### Table of band gaps for crystals that contain tellurium

The table lists the band gaps of 10 crystals that contain tellurium, calculated with mBJ in VASP 6.6.1. The geometries used here come from an earlier relaxation with r2SCAN. The mean atomic mass is given for reference. It comes from the formula, not from the calculations.

| crystal | band gap (eV) | mean atomic mass (u) |
|---|---|---|
| BaLaAgTeO6 (F-43m) | 0.2 | 61 |
| Cd8Te5Se3 (Pm) | 1.4 | 111 |
| MgHgTeSe (R3m) | 0.8 | 108 |
| MnGaTe2I (P2/m) | 0.3 | 101 |
| SrLaAgTeO6 (F-43m) | 0.1 | 56 |
| Hg3TeSe2 (P6_3mc) | 0.0 | 148 |
| MgSn2PbTe4 (P2/m) | 0.3 | 122 |
| In2TeS (Fmmm) | 0.4 | 97 |
| AlInCdTe2S2 (C2) | 2.0 | 82 |
| Ge2SnTe2Se (Cm) | 0.7 | 100 |

In this table, the mean atomic mass and the band gap show no clear relation. The band gap is largest for AlInCdTe2S2, at 2.0 eV, and smallest for Hg3TeSe2, at 0.0 eV.